The table below lists maximum gap near the Fermi level and maximum atomic spin moment for 8 point defects in crystals that contain sulfur, calculated with PBE in CP2K. The calculations used structures previously relaxed with PBEsol.

```
crystal,crystal structure,defect,max. gap near the Fermi level (eV),max. spin moment of an atom (μB)
KCrAs2S7,C2,"Te-doped, cell of 33 atoms",0.6,3.04
Cs6ZnSnS6,Cm,"P-doped, cell of 28 atoms",1.6,0.80
Sr2MgB2S6,C2/m,"P-doped, cell of 33 atoms",0.7,0.76
SiSeS,P1,25% P,1.5,0.73
ZnCdC4S4N4,I-4,"N vacancy, cell of 27 atoms",1.6,0.72
In2SeS,–,"11.1% Sb, sheet",1.2,0.48
Na3AuS2,R-3c,"H interstitial, cell of 25 atoms",1.0,0.40
ZrS2,–,"S vacancy, sheet, cell of 35 atoms",1.3,0.00
```

Across these crystals, maximum atomic spin moment and maximum gap near the Fermi level vary without a clear connection.